Crystals that contain arsenic: band gap and density

For 12 crystals that contain arsenic, the band gap and density shown below come from calculations with RPBE, run in GPAW. No calculation was needed for the mean atomic mass, which the formula determines.

```
crystal	mean atomic mass (u)	band gap (eV)	density (g/cm³)
AlInAsP (P3m1)	62	1.03	4.0
In2SbAs (P-4m2)	107	0.00	5.2
AlInSbAs (Pm)	85	0.00	4.6
In2SbAs (P3m1)	107	0.00	5.2
Al2AsP (Ima2)	40	1.41	2.9
Ga3AsP2 (Imm2)	58	0.89	4.2
InAs (rock salt)	95	0.00	6.5
Ga2BiAs (P-4m2)	106	0.00	6.0
CaPd2As2 (I4/mmm)	81	0.00	6.7
B2SbAs (P-4m2)	55	0.89	5.5
GaInAs2 (P3m1)	84	0.00	5.0
Li2Zn2AsP (P-4m2)	42	0.90	4.0
```

Looking at density alone, CaPd2As2 leads with 6.7 g/cm³, and Al2AsP trails with 2.9 g/cm³. As a rule, the band gap falls as the density rises in this table. The tendency has exceptions, among them B2SbAs and AlInSbAs. Although the density of B2SbAs is higher, at 5.5 g/cm³ against 4.6 g/cm³, its band gap is larger: 0.89 eV against 0.00 eV. Among the 4 crystals that contain phosphorus, the mean density is 3.8 g/cm³. For all the others it is 5.6 g/cm³. As a rule, RPBE gives volumes a little larger than measured, and densities correspondingly a little too low.